### Calculated density of states near the Fermi level, work function and surface energy of films with (10-10) faces

For 18 films with (10-10) faces I have computed the density of states near the Fermi level, work function and surface energy with r2SCAN, using GPAW 26.7.0. The results are collected in the table below.

```
crystal          crystal structure    film  DOS within 0.2 eV of the Fermi level (states/eV per atom)  work function (eV)  surface energy (J/m²)
Y(10-10)                       hcp  15.6 Å                                                        1.8                3.39                  1.029
Mg2Sc(10-10)              P6_3/mmc  11.1 Å                                                        1.1                3.52                  0.914
NbMo2(10-10)                 P-3m1  15.5 Å                                                        0.7                3.94                  3.052
HfN(10-10)               NiAs type   5.4 Å                                                        0.4                3.98                  2.112
Hf(10-10)                      hcp   5.5 Å                                                        1.5                4.00                  2.084
ZrTi2N3(10-10)               P-3m1   8.0 Å                                                        0.4                4.02                  2.661
RhPb(10-10)                 P6/mmm   8.2 Å                                                        0.8                4.05                  0.969
TiMoC2(10-10)                 R-3m   5.3 Å                                                        0.5                4.16                  3.208
TiMoN2(10-10)                P-3m1   4.9 Å                                                        0.5                4.32                  1.946
PtSn(10-10)              NiAs type   7.1 Å                                                        0.5                4.46                  1.013
Al5Mo(10-10)                P6_322   4.2 Å                                                        0.6                4.47                  1.978
NiCuSb2(10-10)               P-3m1  10.5 Å                                                        0.4                4.58                  0.729
Ta5NbN6(10-10)               P-62m  13.5 Å                                                        0.2                4.64                  3.334
Pd6Si2Ge(10-10)              P-62m   5.7 Å                                                        0.3                4.72                  1.531
PdTe(10-10)              NiAs type   7.2 Å                                                        0.5                4.88                  0.411
IrRu(10-10)                  P-3m1   9.4 Å                                                        1.3                5.12                  2.969
Ir(10-10)                      hcp   9.4 Å                                                        1.1                5.59                  2.380
AlP(10-10)               NiAs type  18.6 Å                                                        0.1                5.94                  1.163
```

Of the crystals in the table, Ta5NbN6(10-10) has the highest surface energy, 3.334 J/m², and PdTe(10-10) the lowest, 0.411 J/m². I have looked for a pattern linking density of states near the Fermi level and surface energy in these data and found none that is clear. The 3 crystals that contain titanium have a mean surface energy of 2.605 J/m², the others one of 1.711 J/m².